Each of the 7 crystals of space group Imm2 below appears with its Debye temperature, shear modulus and minimum direct gap. The values come from calculations with PBE in VASP.

\begin{tabular}{lrrr}
\hline
crystal & elastic Debye temperature (K) & shear modulus (GPa) & minimum direct gap (eV) \\
\hline
Zn3Te2Se & 232 & 23.7 & 0.92 \\
AlGaInP3 & 391 & 41.7 & 1.36 \\
Al2GaSb2As & 292 & 31.6 & 0.42 \\
Cu3I2Br & 180 & 14.1 & 0.87 \\
SiC & 985 & 132.4 & 1.62 \\
Ga2InP3 & 371 & 42.9 & 1.03 \\
Si2SnC3 & 777 & 142.0 & 1.18 \\
\hline
\end{tabular}

The table shows a tendency for the Debye temperature to increase along with the shear modulus. Ga2InP3 and AlGaInP3 run against this trend: Ga2InP3 has the higher shear modulus (42.9 GPa against 41.7 GPa), yet its Debye temperature is lower, 371 K against 391 K. Cu3I2Br has the lowest shear modulus of the set and Si2SnC3 the highest, with 14.1 GPa and 142.0 GPa.